Calculated effective electron mass, density and minimum direct gap of crystals of space group Cmc2_1

We calculated the effective electron mass, density and minimum direct gap of 13 crystals of space group Cmc2_1 with r2SCAN, using VASP, and collect the results in the table below.

| crystal | electron mass (mₑ) | density (g/cm³) | minimum direct gap (eV) |
|---|---|---|---|
| Mg3Hf2O7 | 0.46 | 6.724 | 5.3 |
| BaSrSnO4 | 0.39 | 6.150 | 3.5 |
| Zn2CdO3 | 0.13 | 6.100 | 0.7 |
| ScIn2N3 | 0.36 | 5.751 | 2.0 |
| Zn2CdTe3 | 0.11 | 5.657 | 1.6 |
| Zn2CdSe3 | 0.12 | 5.396 | 1.6 |
| In4CO4 | 0.18 | 5.319 | 1.5 |
| Zn3Se2S | 0.15 | 4.940 | 2.2 |
| Ga4CO4 | 0.28 | 4.791 | 3.2 |
| AlB2N3 | 0.84 | 3.468 | 5.2 |
| Na2GeO3 | 0.43 | 3.365 | 4.0 |
| Rb2S3 | 0.64 | 2.893 | 1.7 |
| Al4CO4 | 0.40 | 2.746 | 4.5 |

Of all entries, the minimum direct gap is largest for Mg3Hf2O7, at 5.3 eV, and smallest for Zn2CdO3, at 0.7 eV. A larger effective electron mass is, for most of the crystals, accompanied by a larger minimum direct gap.

Comparing Rb2S3 and BaSrSnO4 shows a deviation from this behaviour, since Rb2S3 combines a larger effective electron mass (0.64 mₑ against 0.39 mₑ) with a minimum direct gap that is smaller (1.7 eV against 3.5 eV). Averaged over the 3 crystals that contain cadmium, the minimum direct gap is 1.3 eV, against 3.3 eV for the others.